The table reports mean nearest-neighbour distance and density for 18 crystals of space group P4/mmm that contain oxygen. These values were not measured but calculated, with LDA in Quantum ESPRESSO 7.5. It should be kept in mind that the mean atomic mass follows from the formula and is not a calculated result.

```
crystal      mean atomic mass (u)  mean nearest-neighbour distance (Å)  density (g/cm³)
InAgO                        79.6                               2.2447              8.1
BaSrO2                       64.2                               2.6414              5.8
Ba2ZrHfO6                    64.0                               2.2272              7.6
KLaHf2O6                     63.1                               2.1841              7.9
Ba4SrSn5O15                  58.8                               2.2010              7.2
SrCdO2                       58.0                               2.2720              6.5
Ba4CaSn5O15                  56.9                               2.1940              7.0
Sr2TiPbO6                    52.6                               2.1269              6.7
ZnCdO2                       52.4                               2.2300              7.8
BaSrNb2O6                    50.7                               2.1651              6.5
BaMgO2                       48.4                               2.5107              5.0
La2ScAlO6                    44.6                               2.0521              6.4
SrFeO2                       43.9                               2.0472              6.0
Sr2MnMoO6                    42.2                               2.0468              6.2
LaYAl2O6                     37.8                               1.9902              6.2
KLaTi2O6                     37.0                               2.0723              5.4
Ca2TiMnO6                    27.9                               2.0022              4.4
LiGaO2                       27.2                               1.8847              5.7
```

The density is highest for InAgO (8.1 g/cm³) and lowest for Ca2TiMnO6 (4.4 g/cm³). In most cases, the mean atomic mass is higher where the density is higher. Counter to the trend, ZnCdO2 shows a mean atomic mass of 52.4 u, which is lower than the 64.2 u found for BaSrO2, even though ZnCdO2 has the higher density (7.8 g/cm³ against 5.8 g/cm³). That BaSrO2 is less dense than ZnCdO2 despite its heavier atoms follows from the volume per atom: 18.47 Å³ for BaSrO2, compared with 11.17 Å³ for ZnCdO2. A further exception is given by LaYAl2O6 and BaMgO2: LaYAl2O6 has the higher density (6.2 g/cm³ against 5.0 g/cm³), yet its mean atomic mass of 37.8 u is lower than that of BaMgO2 (48.4 u). The lower density of BaMgO2 cannot be attributed to lighter atoms, since its atoms are heavier than those of LaYAl2O6. It arises instead from a larger volume per atom, 16.20 Å³ against 10.10 Å³. Averaged over the 3 crystals that contain titanium, the density is 5.5 g/cm³. For the other crystals, the average is 6.7 g/cm³. The mean atomic mass of BaSrO2 is 64.2 u, that of LiGaO2 is 27.2 u, although their densities are close, at 5.8 g/cm³ and 5.7 g/cm³.